Crystals that contain sulfur: calculated density, minimum direct gap and volume per atom

Using GPAW, we computed the density, minimum direct gap and volume per atom of 15 crystals that contain sulfur at the PW91 level. The results are listed in the table. PW91 usually gives volumes slightly larger than measured, and so densities slightly too low.

\begin{tabular}{lrrr}
\hline
crystal & density (g/cm³) & minimum direct gap (eV) & volume per atom (Å³) \\
\hline
MgS (wurtzite) & 2.035 & 3.4 & 22.993 \\
CaS (rock salt) & 2.575 & 3.2 & 23.262 \\
BaMgS2 (R-3m) & 3.762 & 2.6 & 24.914 \\
Al2CdS4 (spinel) & 3.521 & 2.5 & 19.851 \\
BaS (rock salt) & 4.221 & 2.3 & 33.320 \\
HfTl2As2S6 (P-3) & 5.288 & 1.9 & 26.535 \\
K4SnS4 (P-43m) & 2.367 & 1.9 & 31.440 \\
KBiS2 (R-3m) & 4.669 & 1.7 & 27.759 \\
TiPbSO2 (P4mm) & 6.205 & 1.5 & 17.081 \\
Zn2SeS (R3m) & 4.621 & 1.3 & 21.720 \\
AlGaS3 (Cm) & 3.266 & 1.2 & 19.613 \\
Tl2SnAs2S6 (P-3) & 4.902 & 1.1 & 26.779 \\
ZrS2 (P4\_2/nmc) & 4.144 & 0.9 & 20.750 \\
PbS (rock salt) & 7.384 & 0.4 & 26.903 \\
TlBiS2 (R-3m) & 7.174 & 0.4 & 27.630 \\
\hline
\end{tabular}

Across the crystals listed, the volume per atom gives no reliable indication of the density. For every crystal, the density equals the mean atomic mass divided by the volume per atom. Taking the mass in u and the volume in Å³, the quotient multiplied by 1.6605 is the density in g/cm³.